### Density, effective hole mass, effective electron mass and mean nearest-neighbour distance for a set of crystals that contain tellurium

The following 17 crystals that contain tellurium were calculated with r2SCAN, using VASP. For each crystal the table shows the density, effective hole mass, effective electron mass and mean nearest-neighbour distance.

\begin{tabular}{lrrrrr}
\hline
crystal & structure & density (g/cm³) & hole mass (mₑ) & electron mass (mₑ) & mean nearest-neighbour distance (Å) \\
\hline
Cd3PbTe4 & R3m & 5.8 & 0.640 & 0.189 & 2.875 \\
KNaIn2Te4 & I422 & 5.0 & 0.576 & 0.279 & 3.035 \\
FeTeSe & Pmn2\_1 & 7.7 & 0.527 & 1.402 & 2.447 \\
Mg4ZnCdTe6 & Cm & 4.3 & 0.517 & 0.201 & 2.752 \\
Mg3CdTeS3 & P3m1 & 3.3 & 0.496 & 0.245 & 2.505 \\
BaTe & rock salt & 4.9 & 0.431 & 0.384 & 3.543 \\
Zn3TeS2 & Cmc2\_1 & 4.8 & 0.395 & 0.162 & 2.394 \\
Al4CdAs4Te & R3m & 4.3 & 0.389 & 0.343 & 2.499 \\
Mg2Zn2Te3Se & Fmm2 & 4.5 & 0.388 & 0.164 & 2.583 \\
Zn3Cd5Te2Se2S4 & Cm & 5.2 & 0.319 & 0.135 & 2.468 \\
MgZnCd3Te4Se & C222 & 5.2 & 0.271 & 0.126 & 2.699 \\
GaInCdTe4 & P222 & 5.5 & 0.269 & 0.139 & 2.705 \\
Zn5HgTe6 & P3m1 & 6.0 & 0.264 & 0.089 & 2.658 \\
Zn5Te3Se2 & Cm & 5.5 & 0.255 & 0.117 & 2.532 \\
Cd8Te6SeS & Pmm2 & 5.6 & 0.224 & 0.093 & 2.720 \\
Cd5Te4Se & I-4m2 & 5.6 & 0.219 & 0.089 & 2.791 \\
LiIn3Sb2Te2 & P-4m2 & 5.2 & 0.165 & 0.065 & 2.800 \\
\hline
\end{tabular}

Crystals with a larger effective electron mass mostly have a larger effective hole mass as well, though this is a tendency and not a strict rule. The trend does not hold for BaTe and Cd3PbTe4. The effective electron mass is 0.384 mₑ for BaTe and 0.189 mₑ for Cd3PbTe4, while the effective hole mass is 0.431 mₑ and 0.640 mₑ respectively, so the effective hole mass of BaTe is smaller. The effective hole mass ranges from 0.165 mₑ for LiIn3Sb2Te2 to 0.640 mₑ for Cd3PbTe4.